Calculated mean nearest-neighbour distance, minimum direct gap and density for crystals of three elements

We now look at 6 crystals of three elements. Their mean nearest-neighbour distance, minimum direct gap and density, as given below, come from r2SCAN calculations carried out in GPAW.

| crystal | structure | mean nearest-neighbour distance (Å) | minimum direct gap (eV) | density (g/cm³) |
|---|---|---|---|---|
| AgHF2 | R-3m | 1.4684 | 1.969 | 4.4 |
| CsNaSe | P4/nmm | 3.2089 | 2.791 | 3.8 |
| Na2CO3 | C2/m | 1.6647 | 4.893 | 2.6 |
| SrHF | P4/nmm | 2.5179 | 3.273 | 3.6 |
| Cu3AgI4 | P-43m | 2.6597 | 1.511 | 5.6 |
| CaTiO3 | R3m | 1.9891 | 3.402 | 3.9 |

For the density, the two extremes are Cu3AgI4, at 5.6 g/cm³, and Na2CO3, at 2.6 g/cm³. Crystals with a higher density mostly have a smaller minimum direct gap, although this is a tendency rather than a strict rule. Compare CaTiO3 with CsNaSe. Although the density of CaTiO3 (3.9 g/cm³) is higher than that of CsNaSe (3.8 g/cm³), the minimum direct gap of CaTiO3 (3.402 eV) is larger than that of CsNaSe (2.791 eV).